Below are the formation energy and volume per atom of 11 crystals that contain phosphorus. All values were calculated with PET-MAD-S 1.6 in UPET 0.3.1.

| crystal | formation energy (eV/atom) | volume per atom (Å³) |
|---|---|---|
| BaCdPF (P4/nmm) | -2.074 | 22.5 |
| SrSnP (P4/nmm) | -0.876 | 28.6 |
| NbPSe (Immm) | -0.835 | 17.4 |
| Al2InP3 (R3) | -0.593 | 22.2 |
| AlGa2P3 (P6_3mc) | -0.586 | 20.4 |
| Al2Ga2SbP3 (Amm2) | -0.462 | 22.4 |
| Mo2PN (P-6m2) | -0.452 | 12.1 |
| Al2InBP4 (P3m1) | -0.307 | 19.5 |
| In4Sb2AsP (P222_1) | -0.269 | 30.8 |
| CdP4 (P2_1/c) | -0.134 | 20.7 |
| Au4SiPbP4 (Amm2) | -0.021 | 20.3 |

The formation energy of Au4SiPbP4, -0.021 eV/atom, is the highest value in the table, and that of BaCdPF, -2.074 eV/atom, is the lowest. For these crystals, knowing the formation energy says little about the volume per atom.